The data set contains 11 crystals that contain copper. For each, the density and volume per atom were calculated with SevenNet-0, using SevenNet 0.13.0.

```
crystal,structure,density (g/cm³),volume per atom (Å³)
Cu2PbO2,C2/c,7.86,15.486
Th8Cd3Cu,P422,10.73,29.120
Cu3S4,Fd-3m,4.56,16.578
TiAlCoCu,P4mm,6.24,13.128
Zn2AlCuTe4,I-42m,5.28,28.740
Na2CuAuO4,Amm2,5.15,14.936
Al4NiCu2Ru,Cmmm,6.30,13.015
BaCuF4,Cmc2_1,5.06,15.136
CuAgHgSnSe4,I-4,6.13,27.320
AlNi6Cu,P4/mmm,8.28,11.092
LuInCu2,Heusler,9.82,17.620
```

- Th8Cd3Cu shows the highest density in the set, 10.73 g/cm³, while Cu3S4 shows the lowest, 4.56 g/cm³.
- Within the present data, the density gives little indication of the volume per atom.
- To convert from atomic quantities, divide the mean atomic mass in u by the volume per atom in Å³ and multiply by 1.6605. The result is the density in g/cm³.
- A similar density does not imply a similar volume per atom: TiAlCoCu (6.24 g/cm³, 13.128 Å³) and CuAgHgSnSe4 (6.13 g/cm³, 27.320 Å³) are an example.